Below are band gap and formation energy of 9 crystals that contain oxygen. The values come from LDA calculations run in VASP.

```
crystal                    band gap (eV)  formation energy (eV/atom)
ScAlO3 (cubic perovskite)          1.419                     -3.3068
SrCaHf2O6 (Amm2)                   3.806                     -3.7278
MgZnO2 (P4/mmm)                    1.759                     -2.3831
WBi2O6 (Aea2)                      1.695                     -2.0598
Sr3ZrHfTiO9 (Amm2)                 2.556                     -3.6713
MgZn4O5 (I-4m2)                    1.106                     -1.9693
HfO2 (Pca2_1)                      4.309                     -4.0018
SrO (zinc blende)                  2.424                     -2.9042
TiNbO4 (Cmmm)                      0.000                     -3.2191
```

The table shows band gap falling as formation energy rises. Crystals with a higher formation energy mostly have a smaller band gap. The tendency does not hold for WBi2O6 and TiNbO4. Despite a higher formation energy (-2.0598 eV/atom against -3.2191 eV/atom), WBi2O6 has a larger band gap, 1.695 eV against 0.000 eV.

LDA usually underestimates band gaps compared with measurement.